**Results for crystals that contain silicon: minimum direct gaps**

PBEsol+D3(BJ) calculations in GPAW give the minimum direct gaps shown below for 17 crystals that contain silicon. Prior to these runs, each structure was relaxed with PBEsol. The mean atomic mass is not a calculated result but follows from the formula.

```
crystal    structure  minimum direct gap (eV)  mean atomic mass (u)
SiO2        P4_12_12                     5.59                  20.0
SiO2        fluorite                     1.87                  20.0
SiO2          P6_222                     5.98                  20.0
SiO2              P1                     5.77                  20.0
Si3N4          Fd-3m                     3.31                  20.0
Si3N4         P6_3/m                     4.32                  20.0
MgSiO3            Cm                     1.68                  20.1
Si2GeN4         Imma                     1.85                  26.4
Si3SnO8         C2/m                     3.34                  27.6
Si3Ge3N8          R3                     3.15                  29.6
Si3Ge3N8          Cc                     3.37                  29.6
ZnSiN2           R3m                     0.72                  30.4
SnSiO4       P-42_1m                     2.01                  35.1
MgSiSeC          R3m                     0.28                  35.8
SiGeSn2O8       Cmmm                     1.17                  38.8
Si2PbC3       P6_3mc                     1.14                  49.9
SiGeSnSe6         P2                     0.23                  77.0
```

Crystals whose minimum direct gap is larger tend to have a lower mean atomic mass. This does not hold for Si3Ge3N8 (Cc) and SiO2 (fluorite). Although Si3Ge3N8 (Cc) has the larger minimum direct gap (3.37 eV against 1.87 eV), its mean atomic mass of 29.6 u is higher than the 20.0 u of SiO2 (fluorite). The minimum direct gap spans from 0.23 eV for SiGeSnSe6 to 5.98 eV for SiO2 (P6_222).